# Crystals of space group C2/m: mean nearest-neighbour distance, formation energy, density of states near the Fermi level and band gap

This brief collects calculated values of mean nearest-neighbour distance, formation energy, density of states near the Fermi level and band gap for 7 crystals of space group C2/m. All calculations were done with rev-vdW-DF2 in Quantum ESPRESSO.

| crystal | mean nearest-neighbour distance (Å) | formation energy (eV/atom) | DOS within 0.2 eV of the Fermi level (states/eV per atom) | band gap (eV) |
|---|---|---|---|---|
| Nb2PdS6 | 2.41 | −0.9757 | 0.2 | 0.0 |
| YCI | 2.25 | −1.1143 | 0.3 | 0.0 |
| NbTe2 | 2.76 | −0.4487 | 0.4 | 0.0 |
| SiSeI2 | 2.53 | −0.1431 | 0.4 | 0.0 |
| SiSI2 | 2.43 | −0.2010 | 0.4 | 0.0 |
| PtSbSe3 | 2.64 | −0.1979 | 0.4 | 0.0 |
| CuBr2 | 2.42 | −0.5111 | 0.7 | 0.0 |

- Crystals with a larger mean nearest-neighbour distance tend to have a higher formation energy as well.
- One exception is NbTe2. Its mean nearest-neighbour distance of 2.76 Å is larger than the 2.53 Å of SiSeI2, but its formation energy, −0.4487 eV/atom, is lower than that of SiSeI2, −0.1431 eV/atom.
- A similar mean nearest-neighbour distance does not mean a similar formation energy. For Nb2PdS6 and CuBr2, the mean nearest-neighbour distance is 2.41 Å and 2.42 Å, while the formation energy is −0.9757 eV/atom and −0.5111 eV/atom.